Crystals of space group Cm that contain phosphorus: volume per atom and density

The following volume per atom and density values were obtained from CP2K 2026.2 calculations with optB88-vdW. The set comprised 16 crystals of space group Cm that contain phosphorus. No calculation was needed for the mean atomic mass, which followed from the formula.

| crystal | volume per atom (Å³) | mean atomic mass (u) | density (g/cm³) |
|---|---|---|---|
| Al3B5P4N4 | 12.1 | 20 | 2.70 |
| AlBPN | 13.0 | 21 | 2.65 |
| Ca2AsP5 | 21.0 | 39 | 3.06 |
| Al4SbAs2P | 24.4 | 51 | 3.50 |
| Al5Ga2As6P | 23.2 | 54 | 3.86 |
| Al3Ga3As4P2 | 22.8 | 54 | 3.96 |
| Ga5As2PN2 | 17.9 | 56 | 5.17 |
| Al5GaInAs6P | 23.9 | 57 | 3.96 |
| Al6Sb3As2P | 26.3 | 59 | 3.73 |
| Al5In2As6P | 24.7 | 60 | 4.06 |
| Ga5Sb2PN2 | 20.0 | 65 | 5.42 |
| GaIn2AsP2 | 25.7 | 73 | 4.69 |
| Ga3In3As4P2 | 26.0 | 76 | 4.88 |
| AlIn2Sb2P | 30.7 | 89 | 4.79 |
| In4As3P | 29.2 | 89 | 5.09 |
| In3SbAsP | 31.0 | 95 | 5.10 |

As a rule, where the mean atomic mass was higher, the volume per atom was larger too. Against the tendency, Ga5Sb2PN2 shows a higher mean atomic mass than Al4SbAs2P (65 u vs. 51 u), while its volume per atom is smaller (20.0 Å³ vs. 24.4 Å³). A mean volume per atom of 15.8 Å³ was found for the 4 crystals that contain nitrogen, compared with 25.7 Å³ for the remainder. Of all entries, In3SbAsP had the largest volume per atom (31.0 Å³) and Al3B5P4N4 the smallest (12.1 Å³).